### Computed effective hole mass and effective electron mass for sheets that contain tin

Below: effective hole mass and effective electron mass for 7 sheets that contain tin, as calculated with LDA in PySCF 2.15.1. The crystal structures had been relaxed with PBE+D3(BJ) before these calculations.

| crystal | form | hole mass (mₑ) | electron mass (mₑ) |
|---|---|---|---|
| GeSn3Se8 | single layer | 0.32 | 0.344 |
| Sn2SeS3 | 2 layers | 0.46 | 0.345 |
| Sn3Se4S2 | single layer | 0.66 | 0.322 |
| Pt3SnS8 | 2 layers | 0.79 | 0.382 |
| PtSnS4 | 2 layers | 0.81 | 0.703 |
| SnS2 | 4 layers | 1.69 | 0.333 |
| SnSeS | 4 layers | 1.82 | 0.330 |

The effective electron mass was largest for PtSnS4 (0.703 mₑ) and smallest for Sn3Se4S2 (0.322 mₑ). In this table, knowing the effective electron mass of a crystal said little about its effective hole mass. The 4 crystals that contain selenium had a mean effective electron mass of 0.335 mₑ. The others had a mean of 0.473 mₑ.